### A look at densities of states near the Fermi level in crystals of three elements

For 18 crystals of three elements, we calculated the densities of states near the Fermi level. The calculations used optB86b-vdW and were carried out in VASP. Before these calculations, the structures had already been relaxed with PBE. No calculation was needed for the mean atomic mass. The chemical formula fixes it.

<table>
<tr><th>crystal</th><th>DOS within 0.2 eV of the Fermi level (states/eV per atom)</th><th>mean atomic mass (u)</th></tr>
<tr><td>Al3B5C (Amm2)</td><td>0.17</td><td>16.33</td></tr>
<tr><td>RuBC (P6_3mc)</td><td>0.58</td><td>41.30</td></tr>
<tr><td>Zr3Ti2N5 (R-3m)</td><td>0.39</td><td>43.94</td></tr>
<tr><td>NbAlN (P4/nmm)</td><td>0.38</td><td>44.63</td></tr>
<tr><td>Si2SnC (Pmm2)</td><td>0.26</td><td>46.72</td></tr>
<tr><td>AlRuN (P4/nmm)</td><td>0.37</td><td>47.35</td></tr>
<tr><td>Al2CoRu (P4/mmm)</td><td>0.57</td><td>53.49</td></tr>
<tr><td>Ni3PdSi2 (P-3m1)</td><td>0.55</td><td>56.44</td></tr>
<tr><td>Nb2SiC (R-3m)</td><td>0.68</td><td>56.48</td></tr>
<tr><td>VWSi4 (C2/m)</td><td>0.34</td><td>57.85</td></tr>
<tr><td>CaCo2Ge2 (I4/mmm)</td><td>0.47</td><td>60.64</td></tr>
<tr><td>CoIr2Si6 (Immm)</td><td>0.35</td><td>67.99</td></tr>
<tr><td>OsBC (P6_3mc)</td><td>0.50</td><td>71.02</td></tr>
<tr><td>TaW2Si6 (Fmmm)</td><td>0.26</td><td>79.68</td></tr>
<tr><td>ZrTa2C3 (Immm)</td><td>0.30</td><td>81.53</td></tr>
<tr><td>CdSnTe2 (R-3m)</td><td>0.26</td><td>121.58</td></tr>
<tr><td>NbVW2 (P2/m)</td><td>0.77</td><td>127.88</td></tr>
<tr><td>PtTeSe (P-3m1)</td><td>0.41</td><td>133.88</td></tr>
</table>

There is no clear link between the mean atomic mass and the density of states near the Fermi level in these crystals. The mean density of states near the Fermi level comes to 0.61 states/eV per atom for the 3 crystals that contain niobium. It comes to 0.39 states/eV per atom for all the others.